**Lattice parameter b, density and band gap of crystals of space group Pna2_1 that contain oxygen**

The values in this table are calculated lattice parameter b, density and band gap for 11 crystals of space group Pna2_1 that contain oxygen, obtained with PBE as implemented in VASP.

```
crystal    b (Å)  density (g/cm³)  band gap (eV)
CrInO3    5.2875              6.5            0.5
GaInO3    5.3053              7.0            1.4
LaTiTaO6  5.4752              6.7            3.0
CO2       5.6148              3.1            7.3
LiGaO2    6.4365              4.0            3.2
GaCuO2    6.5906              5.5            0.2
InCuO2    6.6464              4.9            0.5
NaAlO2    7.0605              2.7            3.8
NaGaO2    7.2344              3.8            2.8
RbAlO2    7.9573              3.7            3.7
Al2O3     8.3968              3.7            4.8
```

Crystals with a higher density mostly have a smaller lattice parameter b. Compare InCuO2 and CO2: the density is 4.9 g/cm³ for InCuO2 and 3.1 g/cm³ for CO2, while the lattice parameter b is 6.6464 Å and 5.6148 Å. So the crystal with the higher density here has the larger lattice parameter b. Averaged over the 3 crystals that contain aluminium, the lattice parameter b is 7.8049 Å. For the rest it is 6.0738 Å.